The table below collects the calculated mean nearest-neighbour distance and surface energy of 10 films that contain antimony, obtained with MACE-MPA-0+D3(BJ) in MACE 0.3.16.

```
crystal            crystal structure    film  mean nearest-neighbour distance (Å)  surface energy (J/m²)
InCdSbS(11-20)                   R3m   6.6 Å                                 2.59                   0.50
GaInSb2(11-20)                   R3m   6.7 Å                                 2.69                   0.59
InSb(110)                zinc blende   9.1 Å                                 2.82                   0.57
AlSb(110)                zinc blende   8.7 Å                                 2.65                   0.72
Al2SbAs(11-20)                  P3m1   8.4 Å                                 2.49                   0.68
BiSbO4(010)                     Cmmm  14.9 Å                                 2.06                   0.56
In6SbAs2P3(10-10)               P31m  12.8 Å                                 2.58                   0.63
Al2Ga3Sb5(100)                 I-4m2   6.6 Å                                 2.63                   0.67
Hf2AlPt2Sb(110)                I-42d   4.4 Å                                 2.59                   1.89
Al4SbAs3(010)                     Cm   6.2 Å                                 2.45                   0.81
```

Within this set, knowing the mean nearest-neighbour distance gives no clear indication of the surface energy. In6SbAs2P3(10-10) and Hf2AlPt2Sb(110) have nearly the same mean nearest-neighbour distance (2.58 Å and 2.59 Å) but clearly different surface energies (0.63 J/m² and 1.89 J/m²). Between BiSbO4(010) and InSb(110) lies the full spread in mean nearest-neighbour distance, from 2.06 Å to 2.82 Å.